# Computed bulk modulus, volume per atom, Debye temperature and shear modulus for a set of crystals that contain lanthanum

Using MACE with MACE-MPA-0, I calculated the bulk modulus, volume per atom, Debye temperature and shear modulus of 17 crystals that contain lanthanum, and these are the values.

```
crystal,structure,bulk modulus (GPa),volume per atom (Å³),elastic Debye temperature (K),shear modulus (GPa)
La2YScO6,P2_1/c,145.6,14.508,461,66.5
LaYH2O2,P4/nmm,108.3,14.010,462,58.3
La3AlO6,Cm,96.7,14.867,398,52.5
Ca2LaTaO6,C2/m,127.2,14.638,408,50.5
Ca2LaRuO6,R-3,117.6,14.271,438,49.3
LaWO4,Cmmm,147.5,15.039,356,49.1
Na2LaLuO4,I-4m2,93.0,14.774,375,45.8
La2TaNbO8,C2,111.9,14.203,357,44.4
LaScTa2O8,P2,136.6,13.165,348,42.5
La2Al4Ag3Au3,Amm2,88.1,20.248,263,41.3
LaEuO3,P3m1,101.7,15.915,300,36.0
LaTa2AlO8,Cm,123.3,14.816,275,24.6
Na2LaLuS4,C2/m,38.1,24.003,269,23.3
AcLa,P4/mmm,23.2,41.064,144,16.8
La3Mg,Cu3Au type,23.7,34.010,171,15.2
La2TiFeO6,Amm2,45.0,20.808,237,14.4
La3Lu,Imm2,31.6,35.054,136,12.4
```

At the top of the range in volume per atom is AcLa with 41.064 Å³, at the bottom LaScTa2O8 with 13.165 Å³. The Debye temperature and the volume per atom tend to run against each other: a higher Debye temperature mostly comes with a smaller volume per atom. This does not hold for Ca2LaTaO6 and LaScTa2O8. With 408 K against 348 K, Ca2LaTaO6 has the higher Debye temperature, yet its volume per atom is larger: 14.638 Å³ against 13.165 Å³. For the 12 crystals that contain oxygen, the volume per atom averages 15.085 Å³, while the others average 30.876 Å³.